Below are the distance to the site's neighbours and change in volume per atom of 14 point defects in crystals that contain selenium, obtained from rev-vdW-DF2 calculations in VASP.

```
crystal     crystal structure                                                                defect  mean distance to neighbours (Å)  change in volume (%)
PbSe                rock salt                                                               12.5% I                            3.260                  3.79
ZrTiSeS3                 P3m1                                             I-doped, cell of 24 atoms                            2.841                  2.61
PtSn2Se2S4              P-3m1                                            Br-doped, cell of 36 atoms                            2.884                  2.35
Ge2SeS                 P2_1/m                                                                25% Sb                            2.813                  1.25
Sb2Te2Se                  P-1                                            Br-doped, cell of 30 atoms                            3.185                  1.23
TaMo3Se8                P-6m2                                                              3.12% Bi                            2.899                  0.80
Al2TeSe                  P3m1                                            Ge-doped, cell of 32 atoms                            2.610                  0.52
BiSbTe2Se                 R3m                                            Hf-doped, cell of 35 atoms                            2.817                  0.10
Pb2SeS                   P4mm                                            Sb-doped, cell of 32 atoms                            2.942                 -0.33
W4TeSe6S                 P3m1                                            Br-doped, cell of 48 atoms                            2.649                 -0.45
MoTeSe                  P-3m1  Br-doped, +1.2% biaxial strain in the (0001) plane, cell of 24 atoms                            2.654                 -0.55
PtSe2               CdI2 type                                            Fe-doped, cell of 27 atoms                            2.407                 -1.46
TiWTe2Se2               P-6m2                                                               12.5% P                            2.453                 -1.74
Pd2Se3S                    Pc                                                              8.33% As                            2.500                 -7.09
```

PbSe with 12.5% I has the largest distance to the site's neighbours in the table, at 3.260 Å, and Fe-doped PtSe2 the smallest, at 2.407 Å. Crystals with a larger distance to the site's neighbours tend to have a larger change in volume per atom as well. Compared with Ge2SeS with 25% Sb, Sb-doped Pb2SeS has a larger distance to the site's neighbours (2.942 Å against 2.813 Å) but a smaller change in volume per atom (-0.33 % against 1.25 %), contrary to the trend.